Using GPAW and GLLB-SC, the band gap and effective hole mass were calculated for 10 crystals that contain zinc, as listed in the table below. Each crystal structure had first been relaxed with r2SCAN, and these calculations build on that.

```
crystal      structure  band gap (eV)  hole mass (mₑ)
ZnSiN2          Pna2_1          5.234           1.384
ZnSiN2            R-3m          3.954           0.670
Zn4TeSe2S        I-42m          2.306           0.344
ZnCd3SeS3           Pm          2.304           0.384
MgZnCdTeSe2     Cmc2_1          2.091           0.365
Mg3Zn2Pb3S8       C2/m          1.886           0.408
Mg3Zn2Cd3S8       C2/m          1.769           0.592
Zn4TeSeS2         P3m1          0.841           0.320
Zn3HgTe4          P3m1          0.830           0.190
Zn2BeHg3Te6         Cm          0.540           0.107
```

ZnSiN2 (Pna2_1) has the largest band gap in the table, at 5.234 eV, and Zn2BeHg3Te6 the smallest, at 0.540 eV. Crystals with a larger effective hole mass mostly have a larger band gap as well. It does not hold for Mg3Zn2Cd3S8 and Zn4TeSe2S. Here the crystal with the larger effective hole mass, Mg3Zn2Cd3S8 (0.592 mₑ against 0.344 mₑ), is also the one whose band gap is smaller (1.769 eV against 2.306 eV).